## Minimum direct gap and effective hole mass, crystals of space group Imm2

Minimum direct gap and effective hole mass were calculated for 17 crystals of space group Imm2 with PBEsol in SIESTA and are collected below.

| crystal | minimum direct gap (eV) | hole mass (mₑ) |
|---|---|---|
| ZnCdHgTe3 | 0.320 | 0.1 |
| Ga2In3As2P3 | 0.408 | 0.1 |
| Al2InSbAs2 | 0.485 | 0.1 |
| AlGaTlP3 | 0.971 | 0.2 |
| Zn4CdSe4S | 1.293 | 0.2 |
| Be2HgTe2Se | 1.203 | 0.2 |
| Zn2CdHg2S5 | 0.712 | 0.2 |
| Al3Ga2AsP4 | 1.478 | 0.3 |
| Mg2HgTe2Se | 1.159 | 0.3 |
| Mg2CdSnO4 | 1.726 | 0.4 |
| Mg4CdSe4S | 2.222 | 0.5 |
| AlGa2N3 | 2.509 | 0.5 |
| Si4SnC5 | 0.871 | 0.6 |
| Mg2Sn3O5 | 1.785 | 0.7 |
| LuYAl2O6 | 4.437 | 1.0 |
| LaScAl2O6 | 3.676 | 1.1 |
| Mg3ZnO4 | 2.726 | 1.9 |

In most rows a larger minimum direct gap goes with a larger effective hole mass. Al3Ga2AsP4 and Si4SnC5 go against the trend. Minimum direct gap: 1.478 eV and 0.871 eV. Effective hole mass: 0.3 mₑ and 0.6 mₑ, so the effective hole mass of Al3Ga2AsP4 is smaller. Of all entries, LuYAl2O6 has the largest minimum direct gap and ZnCdHgTe3 the smallest (4.437 eV and 0.320 eV). Mean minimum direct gap: 2.870 eV for the 5 crystals that contain oxygen, 1.136 eV for the others.